# Ionisation energy, electron affinity and band gap for a set of films with (11-20) faces

For 8 films with (11-20) faces, we calculated the ionisation energy, electron affinity and band gap with HSE06@PBE, using GPAW. The results are collected in the table below. We did not relax the structures with the same method: that step was done with PBEsol.

| crystal | crystal structure | film | ionisation energy (eV) | electron affinity (eV) | band gap (eV) |
|---|---|---|---|---|---|
| CaCdF4(11-20) | R-3m | 3.8 Å | 9.153 | 2.7 | 6.479 |
| BN(11-20) | wurtzite | 8.9 Å | 7.523 | 2.2 | 5.298 |
| SiC(11-20) | wurtzite | 4.6 Å, H-capped | 6.166 | 1.5 | 4.699 |
| GaAlP2(11-20) | P3m1 | 9.6 Å | 6.087 | 3.7 | 2.354 |
| AlAs(11-20) | wurtzite | 8.0 Å | 5.909 | 3.6 | 2.349 |
| Si(11-20) | P6_3/mmc | 5.7 Å, H-capped | 5.633 | 2.7 | 2.891 |
| AlN(11-20) | P6_3/mmc | 9.9 Å | 5.510 | 2.3 | 3.222 |
| GeSe(11-20) | R3m | 21.5 Å | 4.757 | 4.1 | 0.658 |

The band gap and the ionisation energy broadly follow each other in this table: where one is larger, the other is mostly higher. Compare AlN(11-20) and GaAlP2(11-20): AlN(11-20) has a larger band gap, 3.222 eV against 2.354 eV, and still its ionisation energy of 5.510 eV is lower than the 6.087 eV of GaAlP2(11-20). The highest ionisation energy belongs to CaCdF4(11-20), at 9.153 eV. The lowest belongs to GeSe(11-20), at 4.757 eV.